Using the unnamed code at the B3LYP level, I obtained the minimum direct gaps of 6 crystals that contain gallium, as listed below. I took the crystal structures from earlier relaxations with r2SCAN. The mean atomic mass is not a result of my calculations. It follows directly from the formula.

| crystal | structure | mean atomic mass (u) | minimum direct gap (eV) |
|---|---|---|---|
| GaAgO2 | P3m1 | 52.4 | 3.172 |
| Al3Ga2AsP4 | R3m | 41.9 | 2.856 |
| AlGa2In2P5 | Cm | 55.1 | 2.465 |
| AgGaS2 | P3m1 | 60.4 | 2.440 |
| Ga2In2As3P | R3m | 78.1 | 0.836 |
| Ga7Sb2As2P3 | R3m | 69.6 | 0.514 |

Crystals with a higher mean atomic mass mostly have a smaller minimum direct gap. One counterexample is GaAgO2 compared with Al3Ga2AsP4. Its mean atomic mass is higher (52.4 u versus 41.9 u), while its minimum direct gap is larger (3.172 eV versus 2.856 eV). The 3 crystals that contain arsenic have a mean minimum direct gap of 1.402 eV. For the others the mean is 2.692 eV.